### Calculated band gap and effective electron mass of crystals of space group I-4

We calculated the band gap and effective electron mass of 8 crystals of space group I-4. The method was vdW-DF-C09, and the program was SIESTA. The results are in the table. Before these calculations, the structures were relaxed with PBEsol. No calculation was needed for the mean atomic mass. The formula fixed it.

| crystal | mean atomic mass (u) | band gap (eV) | electron mass (mₑ) |
|---|---|---|---|
| Mg2SiSnN4 | 31.43 | 2.266 | 0.259 |
| SrZrSnPbO6 | 60.07 | 3.298 | 0.420 |
| Li3AgH8N4 | 12.05 | 1.835 | 0.505 |
| KLi3H8N4 | 7.75 | 2.259 | 0.551 |
| Li3InH8N4 | 12.48 | 1.271 | 1.133 |
| YTaGe2O8 | 45.26 | 3.327 | 1.148 |
| Li3TlH8N4 | 18.08 | 1.713 | 1.264 |
| YTaSiGeO8 | 41.55 | 3.398 | 1.853 |

Of all the crystals, YTaSiGeO8 reached the largest band gap: 3.398 eV. Li3InH8N4 had the smallest band gap: 1.271 eV. A larger band gap generally went with a higher mean atomic mass. This was a tendency, not a strict rule. Compare KLi3H8N4 with Li3InH8N4. The band gap of KLi3H8N4 was 2.259 eV, that of Li3InH8N4 was 1.271 eV. The mean atomic mass came to 7.75 u and 12.48 u. So the mean atomic mass of KLi3H8N4 was lower, against the tendency. The 3 crystals that contain oxygen had a mean band gap of 3.341 eV. The others averaged 1.869 eV. By band gap, Mg2SiSnN4 and KLi3H8N4 were almost twins, with 2.266 eV and 2.259 eV. By mean atomic mass they were not, with 31.43 u and 7.75 u.